The table lists the formation energy, volume per atom and Debye temperature of 8 crystals that contain gallium, calculated with PBEsol in VASP 6.6.1. Unlike the other columns, the mean atomic mass follows directly from the formula.

| crystal | formation energy (eV/atom) | mean atomic mass (u) | volume per atom (Å³) | elastic Debye temperature (K) |
|---|---|---|---|---|
| GaIn4As5 (R3m) | −0.2004 | 90.4 | 27.15 | 248.34 |
| Ga3AlAs4 (R3m) | −0.3434 | 67.0 | 22.75 | 342.52 |
| GaInBAs3 (Imm2) | 0.0486 | 70.0 | 21.01 | 323.38 |
| AlGa4P5 (R3m) | −0.4380 | 46.1 | 20.16 | 447.88 |
| GaB2SbP2 (P3m1) | 0.0445 | 45.8 | 16.46 | 535.27 |
| GaCuAg (P3m1) | 0.0177 | 80.4 | 14.72 | 240.57 |
| YGaO3 (R32) | −2.6890 | 41.3 | 11.99 | 488.04 |
| Zn2AlGa2InO8 (C2/m) | −1.9934 | 38.6 | 10.75 | 551.44 |

Crystals with a higher Debye temperature mostly have a lower mean atomic mass. GaIn4As5 breaks the pattern relative to GaCuAg. Its Debye temperature is higher (248.34 K against 240.57 K), and still its mean atomic mass is higher (90.4 u against 80.4 u). Crystals that contain arsenic (3 of them) reach a mean Debye temperature of 304.75 K, against 452.64 K for the rest. The Debye temperature ranges from 240.57 K for GaCuAg to 551.44 K for Zn2AlGa2InO8.